Table of distance to the site's neighbours and gap between filled and empty levels for gallium-doped crystals that contain nitrogen

Calculations with PBE in VASP give the distance to the site's neighbours and gap between filled and empty levels of the 7 gallium-doped crystals that contain nitrogen listed below.

```
crystal	crystal structure	defect	mean distance to neighbours (Å)	gap between filled and empty levels (eV)
Sc2AlInN4	C2/m	Ga-doped, cell of 32 atoms	2.2161	1.663
Al2InN3	P3m1	Ga-doped, cell of 36 atoms	2.0126	0.556
YSc2InN4	I4/mmm	Ga-doped, cell of 32 atoms	2.3400	0.858
AlIn7N8	Pm	Ga-doped, cell of 32 atoms	2.0093	0.032
SiGe2Sn3N8	Imm2	Ga-doped, cell of 28 atoms	2.1335	0.000
Si3N4	Fd-3m	Ga-doped, cell of 28 atoms	1.9120	0.000
SiGeSnN4	Pm	Ga-doped, cell of 28 atoms	1.8949	0.000
```

In general, the gap between filled and empty levels is larger where the distance to the site's neighbours is larger, though not in every case. Compare Ga-doped SiGe2Sn3N8 with Ga-doped AlIn7N8: a larger distance to the site's neighbours for Ga-doped SiGe2Sn3N8 (2.1335 Å against 2.0093 Å) comes with a smaller gap between filled and empty levels (0.000 eV against 0.032 eV). Averaged over the 4 crystals that contain indium, the gap between filled and empty levels is 0.777 eV. For the remaining crystals it is 0.000 eV.